The formation energy and density of states near the Fermi level given here for 7 crystals that contain germanium come from PBEsol calculations in VASP.

| crystal | formation energy (eV/atom) | DOS within 0.2 eV of the Fermi level (states/eV per atom) |
|---|---|---|
| InPd2Ge (Pmn2_1) | -0.50 | 0.31 |
| Si5Ge3C2 (Cm) | 0.21 | 0.12 |
| Ga2GeTe4 (R-3m) | -0.06 | 0.52 |
| FeGe (P2_13) | -0.20 | 0.85 |
| ZnAlGe (P4mm) | 0.18 | 0.39 |
| LiPt2Ge (Heusler) | -0.55 | 0.55 |
| Ge7C (P3m1) | 0.34 | 0.14 |

Where the formation energy is higher, the density of states near the Fermi level is mostly lower. The tendency fails for Ga2GeTe4 compared with InPd2Ge: formation energy -0.06 eV/atom against -0.50 eV/atom, yet density of states near the Fermi level 0.52 states/eV per atom against 0.31 states/eV per atom, so its density of states near the Fermi level is higher despite its higher formation energy. Of these crystals, FeGe has the highest density of states near the Fermi level, at 0.85 states/eV per atom, and Si5Ge3C2 the lowest density of states near the Fermi level, at 0.12 states/eV per atom.